# Minimum direct gap, formation energy and lattice parameter a across crystals of space group Fm-3m that contain oxygen

The table covers 13 crystals of space group Fm-3m that contain oxygen. Each row gives the minimum direct gap, formation energy and lattice parameter a as calculated with r2SCAN in VASP.

| crystal | minimum direct gap (eV) | formation energy (eV/atom) | a (Å) |
|---|---|---|---|
| NaTi2BiO6 | 2.22 | -2.597 | 7.730 |
| Sr2MgTeO6 | 3.39 | -2.607 | 7.918 |
| LiRePb2O6 | 1.70 | -1.633 | 7.927 |
| Sr2ZrGeO6 | 4.81 | -3.101 | 7.935 |
| Sr2AlBiO6 | 0.66 | -2.509 | 7.954 |
| Ba2TaAlO6 | 4.08 | -3.343 | 7.975 |
| ZrGe2SnO6 | 1.92 | -1.674 | 8.122 |
| Sr2TiPbO6 | 2.38 | -2.664 | 8.140 |
| NaHf2BiO6 | 1.41 | -2.779 | 8.143 |
| KZr2BiO6 | 1.25 | -2.694 | 8.275 |
| Ba2TaInO6 | 4.80 | -3.014 | 8.314 |
| Ba3WO6 | 3.17 | -2.868 | 8.860 |
| Sr6HfO8 | 4.10 | -3.230 | 10.143 |

There is a tendency for the formation energy to be lower where the minimum direct gap is larger. NaTi2BiO6 has a larger minimum direct gap than NaHf2BiO6 (2.22 eV vs. 1.41 eV), yet the formation energy of NaTi2BiO6 is higher: -2.597 eV/atom vs. -2.779 eV/atom. The minimum direct gap ranges from 0.66 eV for Sr2AlBiO6 up to 4.81 eV for Sr2ZrGeO6.